The table below lists the longitudinal speed of sound, transverse speed of sound and lattice parameter a of 8 crystals of space group Fd-3m that contain oxygen, calculated with PET-OMat-S in UPET 0.3.1. Unlike the other columns, the mean atomic mass comes from the formula alone and not from the calculations.

| crystal | longitudinal speed of sound (km/s) | mean atomic mass (u) | transverse speed of sound (km/s) | a (Å) |
|---|---|---|---|---|
| RbRu2O6 | 6.6 | 43 | 3.9 | 10.16 |
| Co3O4 | 7.0 | 34 | 3.6 | 8.14 |
| RbAlO2 | 6.3 | 36 | 3.4 | 8.11 |
| RbRe2O6 | 5.8 | 62 | 3.4 | 10.33 |
| Mg2Re2O7 | 6.0 | 48 | 3.2 | 10.13 |
| CsAlO2 | 5.7 | 48 | 3.2 | 8.21 |
| Zn2Re2O7 | 5.5 | 56 | 2.9 | 10.16 |
| FeNiO2 | 5.9 | 37 | 2.4 | 8.62 |

As a rule, though with some exceptions, the crystals with the higher longitudinal speeds of sound have the lower mean atomic masses. For RbRu2O6 (longitudinal speed of sound 6.6 km/s, mean atomic mass 43 u) and RbAlO2 (longitudinal speed of sound 6.3 km/s, mean atomic mass 36 u), the tendency fails: the higher longitudinal speed of sound belongs to RbRu2O6, yet its mean atomic mass is higher. Co3O4 shows the highest longitudinal speed of sound in the table (7.0 km/s), while the lowest belongs to Zn2Re2O7 (5.5 km/s).